Crystals that contain sulfur: minimum direct gap and effective electron mass

We begin with a table of 12 crystals that contain sulfur and their minimum direct gap and effective electron mass. The values come from calculations with LDA, carried out in SIESTA 5.4.2. Before these calculations, the structures had been relaxed with another method, PBEsol. The column with the mean atomic mass is not calculated. Its values follow from the formula of each crystal.

| crystal | structure | minimum direct gap (eV) | electron mass (mₑ) | mean atomic mass (u) |
|---|---|---|---|---|
| Sn4SeS7 | R3m | 0.758 | 0.367 | 64.85 |
| Zn2Pb3Se2S3 | R3m | 0.998 | 0.608 | 100.65 |
| LiNbS3 | R-3 | 1.021 | 0.811 | 39.21 |
| Zn3Pb3SeS5 | P3m1 | 1.165 | 1.127 | 88.08 |
| Mg4Cd3Se3S4 | R3m | 1.256 | 0.161 | 57.11 |
| Al2AgAuS4 | P222_1 | 1.417 | 0.184 | 60.88 |
| Al2HgS4 | spinel | 1.548 | 0.143 | 54.68 |
| Mg6SO5 | P2/m | 1.762 | 0.308 | 21.49 |
| KInP2S7 | C2 | 1.928 | 1.353 | 40.03 |
| Zn3BeSeS3 | R3m | 2.049 | 0.178 | 47.54 |
| Al2CdS4 | I-4 | 2.874 | 0.257 | 42.09 |
| HfSO | P2_13 | 3.347 | 0.843 | 75.52 |

If we compare the effective electron mass with the mean atomic mass, no clear pattern appears in this set of crystals. If we take the 3 crystals that contain aluminium, their mean effective electron mass is 0.195 mₑ. For the remaining crystals it is 0.640 mₑ.

It should be kept in mind that these calculations say nothing about whether every crystal here can be made. Some are known only as calculated structures.